Computed band gaps for crystals of space group I4/mmm

The values in the table below are the band gaps of 12 crystals of space group I4/mmm, calculated with B3LYP using VASP 6.6.1. I should add that the structures used here had already been relaxed with PBEsol. The mean atomic mass follows from the formula of each crystal and is not one of the calculated results.

| crystal | mean atomic mass (u) | band gap (eV) |
|---|---|---|
| Rb2CdI4 | 112.99 | 2.911 |
| Rb2CdI2Cl2 | 86.86 | 3.777 |
| CsAgO | 85.59 | 3.178 |
| Cs2AgAuCl6 | 78.34 | 1.472 |
| CsBrF | 77.27 | 4.262 |
| Ba4ZrHf2TiO12 | 61.87 | 4.245 |
| Rb2CdCl4 | 60.74 | 4.896 |
| Na2HgO2 | 55.71 | 3.382 |
| Sr2SnO4 | 51.14 | 4.904 |
| NaBrF | 40.63 | 2.482 |
| Ba2SrCaTi4O12 | 39.29 | 3.579 |
| LiBrF | 35.28 | 1.924 |

Sr2SnO4 comes out with the largest band gap in the table (4.904 eV), and Cs2AgAuCl6 with the smallest band gap (1.472 eV). I looked for a link between the band gap and the mean atomic mass, but within this table there is none that stands out.